We calculate basal-plane Drude plasma energy, basal-plane product of resistivity and mean free path and mean nearest-neighbour distance for 6 crystals that contain copper with PBEsol, running VASP, and list the results below.

| crystal | basal-plane Drude plasma energy (eV) | basal-plane product of resistivity and mean free path (×10⁻¹⁶ Ω m²) | mean nearest-neighbour distance (Å) |
|---|---|---|---|
| Al4CuW (I4/mmm) | 4.21 | 28.5 | 2.581 |
| Al2Co2Cu (R3m) | 5.25 | 8.4 | 2.468 |
| AlNiCu2 (R-3m) | 6.05 | 7.2 | 2.506 |
| AlCuAgIr (P3m1) | 6.36 | 8.8 | 2.565 |
| Cu3Au (I4/mmm) | 7.81 | 8.4 | 2.628 |
| InCuAg2 (P4/mmm) | 8.60 | 8.3 | 2.803 |

Among these crystals, InCuAg2 shows the largest mean nearest-neighbour distance (2.803 Å), while Al2Co2Cu shows the smallest (2.468 Å). The mean nearest-neighbour distance and the basal-plane Drude plasma energy tend to rise together here: a larger mean nearest-neighbour distance usually comes with a higher basal-plane Drude plasma energy. Not every pair follows the pattern. For Al4CuW and AlNiCu2, the mean nearest-neighbour distances are 2.581 Å and 2.506 Å, so Al4CuW has the larger mean nearest-neighbour distance, yet the basal-plane Drude plasma energies are 4.21 eV and 6.05 eV, and the basal-plane Drude plasma energy of Al4CuW is the lower one.